What follows is a table of 9 crystals of space group R3m. The maximum zone-centre phonon frequency without LO shift, volume per atom and density in it were calculated at the PBE level with VASP. The mean atomic mass isn't a calculated result. It follows directly from the chemical formula.

| crystal | mean atomic mass (u) | max. phonon at Γ, no LO shift (cm⁻¹) | volume per atom (Å³) | density (g/cm³) |
|---|---|---|---|---|
| TiGe2SnO6 | 41 | 746 | 13.4 | 5.069 |
| AgNO3 | 34 | 1294 | 13.4 | 4.223 |
| Al7As5P2 | 45 | 440 | 22.7 | 3.261 |
| Al4GaAs4P | 51 | 424 | 23.0 | 3.667 |
| GaInAs2 | 84 | 235 | 26.7 | 5.200 |
| LiAlTe2 | 72 | 385 | 30.5 | 3.929 |
| Ga5BiSb4 | 104 | 210 | 30.7 | 5.651 |
| Al2Ga2InSb5 | 92 | 310 | 31.4 | 4.856 |
| In5Sb2As2P | 100 | 286 | 31.7 | 5.237 |

Although LiAlTe2 and Ga5BiSb4 nearly match in volume per atom (30.5 Å³, 30.7 Å³), their mean atomic mass values of 72 u and 104 u are clearly apart. As a rough rule, crystals with a larger volume per atom here also tend to have a higher mean atomic mass, though not in every case. For LiAlTe2 and GaInAs2, the volume per atom is 30.5 Å³ and 26.7 Å³, and the mean atomic mass is 72 u and 84 u. Here the crystal with the larger volume per atom has the lower mean atomic mass, against the tendency. Averaged over the 3 crystals that contain antimony, the volume per atom comes to 31.3 Å³, compared with 21.6 Å³ for the remaining ones.